Table of maximum atomic spin moment and degree of spin polarisation near the Fermi level for crystals of three elements

Calculations with SCAN in VASP were carried out for 9 crystals of three elements, and the resulting maximum atomic spin moment and degree of spin polarisation near the Fermi level are tabulated below. The crystal structures were relaxed with PBEsol before these calculations.

```
crystal                    max. spin moment of an atom (μB)  degree of spin polarisation (%)
Cs2CrCl4 (I4/mmm)                                     3.775                              100
Mn2FeCo (P4/mmm)                                      2.972                               70
Fe3NiN (Pm-3m)                                        2.666                               72
Fe4TeSe3 (Pmm2)                                       2.498                               28
TaCrC2 (R-3m)                                         2.346                               31
CoRhRu (P3m1)                                         1.918                               11
NbVO4 (Cmmm)                                          1.650                               80
SrRuO3 (cubic perovskite)                             1.361                               98
NbRuO4 (Cmmm)                                         0.818                               71
```

Among the crystals listed, the degree of spin polarisation near the Fermi level is highest for Cs2CrCl4 at 100 % and lowest for CoRhRu at 11 %. Sorting by the degree of spin polarisation near the Fermi level does not bring the maximum atomic spin moment into any recognisable order. Averaged over the 3 crystals that contain oxygen, the degree of spin polarisation near the Fermi level is 83 %. Over the other crystals it is 52 %.